## Crystals of space group I4/mmm that contain cobalt: calculated volume per atom, density, density of states near the Fermi level and formation energy

For 12 crystals of space group I4/mmm that contain cobalt, the volume per atom, density, density of states near the Fermi level and formation energy were calculated in VASP at the PBE level and are listed below.

| crystal | volume per atom (Å³) | density (g/cm³) | DOS within 0.2 eV of the Fermi level (states/eV per atom) | formation energy (eV/atom) |
|---|---|---|---|---|
| FeCo2Pt2 | 13.11 | 14.28 | 0.91 | −0.055 |
| LaCo2As2 | 17.42 | 7.75 | 0.60 | −0.759 |
| SrCaCo2O4 | 12.58 | 5.11 | 0.72 | −1.821 |
| CoNi2Ge6 | 15.63 | 7.22 | 0.41 | −0.164 |
| HfGa2Co2 | 14.77 | 9.80 | 0.54 | −0.254 |
| FeCo2Pd2 | 13.03 | 9.85 | 0.86 | −0.006 |
| Al2Co | 12.89 | 4.85 | 0.49 | −0.423 |
| AlCo2Ni | 11.40 | 7.41 | 1.21 | −0.247 |
| Co2IrSi6 | 13.69 | 6.45 | 0.36 | −0.468 |
| FeCo2Ni2 | 11.07 | 8.74 | 1.14 | 0.009 |
| Co3Ag | 12.60 | 9.38 | 1.34 | 0.352 |
| Co2CuO3 | 9.85 | 6.45 | 1.21 | −0.528 |

Crystals with a higher formation energy mostly have a higher density as well, though not in every case. Compare Al2Co with LaCo2As2. The formation energy of Al2Co is higher (−0.423 eV/atom against −0.759 eV/atom), yet its density (4.85 g/cm³) is lower than that of LaCo2As2 (7.75 g/cm³). The highest formation energy in the table belongs to Co3Ag (0.352 eV/atom), the lowest to SrCaCo2O4 (−1.821 eV/atom).